The following table holds the mean nearest-neighbour distance, surface energy and density of states near the Fermi level of 9 films that contain magnesium. Each value was obtained from an r2SCAN calculation in VASP 6.6.1.

| crystal | crystal structure | film | mean nearest-neighbour distance (Å) | surface energy (J/m²) | DOS within 0.2 eV of the Fermi level (states/eV per atom) |
|---|---|---|---|---|---|
| BaMg2(10-10) | P6_3/mmc | 5.7 Å | 3.277 | 0.477 | 0.95 |
| Mg2Sc(10-10) | P6_3/mmc | 11.1 Å | 3.161 | 0.915 | 1.12 |
| MgZn2(10-10) | P6_3/mmc | 4.5 Å | 2.673 | 0.937 | 0.28 |
| MgGeSb2(11-20) | P3m1 | 6.6 Å | 2.652 | 0.350 | 0.78 |
| MgAl2AgAu2(10-10) | P-3m1 | 3.9 Å | 2.592 | 1.165 | 0.33 |
| Mg2Cu3Si(10-10) | P6_3/mmc | 12.9 Å | 2.534 | 1.358 | 0.27 |
| Mg4Ni3(001) | C2/m | 10.7 Å | 2.462 | 0.932 | 0.66 |
| MgTaN2(110) | P4/mmm | 8.7 Å | 2.112 | 1.347 | 0.16 |
| MgAlB4(100) | Immm | 9.1 Å | 1.915 | 2.675 | 0.16 |

As a rule, a higher density of states near the Fermi level goes with a lower surface energy, though the rule need not hold for every pair. Mg2Sc(10-10) and MgGeSb2(11-20) form an exception. The density of states near the Fermi level of Mg2Sc(10-10) (1.12 states/eV per atom) is higher than that of MgGeSb2(11-20) (0.78 states/eV per atom). Even so, the surface energy of Mg2Sc(10-10) (0.915 J/m²) is higher than that of MgGeSb2(11-20) (0.350 J/m²).